Runs with PBEsol in GPAW give the change in volume per atom, distance to the site's neighbours and density of states near the Fermi level of 8 boron-doped crystals shown below.

<table>
<tr><th>crystal</th><th>crystal structure</th><th>defect</th><th>change in volume (%)</th><th>mean distance to neighbours (Å)</th><th>DOS within 0.4 eV of the Fermi level (states/eV per atom)</th></tr>
<tr><td>Si3C</td><td>R-3m</td><td>B-doped, cell of 32 atoms</td><td>1.8</td><td>2.03</td><td>0.18</td></tr>
<tr><td>Si5Sn</td><td>P3m1</td><td>B-doped, cell of 36 atoms</td><td>-2.5</td><td>2.23</td><td>0.08</td></tr>
<tr><td>Ti2AlC</td><td>P6_3/mmc</td><td>B-doped, cell of 32 atoms</td><td>0.9</td><td>2.14</td><td>0.42</td></tr>
<tr><td>TaNbC</td><td>P3m1</td><td>B-doped, cell of 27 atoms</td><td>0.5</td><td>2.21</td><td>0.41</td></tr>
<tr><td>Ge</td><td>diamond</td><td>B-doped, cell of 54 atoms</td><td>-2.0</td><td>2.15</td><td>0.08</td></tr>
<tr><td>Si7C</td><td>P-4m2</td><td>B-doped, cell of 32 atoms</td><td>-3.3</td><td>2.01</td><td>0.12</td></tr>
<tr><td>SiGe3Sn4</td><td>P3m1</td><td>B-doped, +3% biaxial strain in the (0001) plane, cell of 32 atoms</td><td>-0.8</td><td>2.38</td><td>0.17</td></tr>
<tr><td>Si2GeC</td><td>Pmm2</td><td>B-doped, cell of 32 atoms</td><td>-3.3</td><td>2.04</td><td>0.15</td></tr>
</table>

- Across the table, densities of states near the Fermi level and changes in volume per atom mostly rise together.
- Not every pair follows the rule. The density of states near the Fermi level of B-doped Si2GeC is higher than that of B-doped Ge, 0.15 states/eV per atom against 0.08 states/eV per atom, yet its change in volume per atom, -3.3 %, is smaller than that of B-doped Ge, -2.0 %.
- Splitting the table gives a mean density of states near the Fermi level of 0.14 states/eV per atom for the 5 crystals that contain silicon and 0.30 states/eV per atom for the rest.